Volume per atom and density of crystals of space group R-3c that contain oxygen: calculated values

For 7 crystals of space group R-3c that contain oxygen, I calculated the volume per atom and density with PET-MAD-S 1.6 in UPET 0.3.1. The results are in the table below. The column for mean atomic mass requires no calculation, since it follows from the formula.

```
crystal  volume per atom (Å³)  density (g/cm³)  mean atomic mass (u)
Zr3O                     18.0            6.673                 72.42
BaCO3                    17.0            3.853                 39.47
WO3                      13.3            7.260                 57.96
Ca4PdO6                  12.6            4.331                 32.98
NaNO3                    12.2            2.320                 17.00
NaMoO3                   11.4            4.861                 33.39
Ti2O3                    10.3            4.625                 28.75
```

The density and the mean atomic mass tend to rise together: crystals with a higher density mostly show a higher mean atomic mass. This does not hold for Ti2O3 and BaCO3. The density of Ti2O3 is higher, at 4.625 g/cm³ against 3.853 g/cm³, but its mean atomic mass is lower, at 28.75 u against 39.47 u. Density is the mean atomic mass over the volume per atom. For BaCO3 the mean atomic mass is the larger, but so is the volume per atom, 17.0 Å³ against 10.3 Å³ for Ti2O3, and the volume wins. That is why BaCO3 is the less dense crystal. The density ranges from 2.320 g/cm³ for NaNO3 to 7.260 g/cm³ for WO3.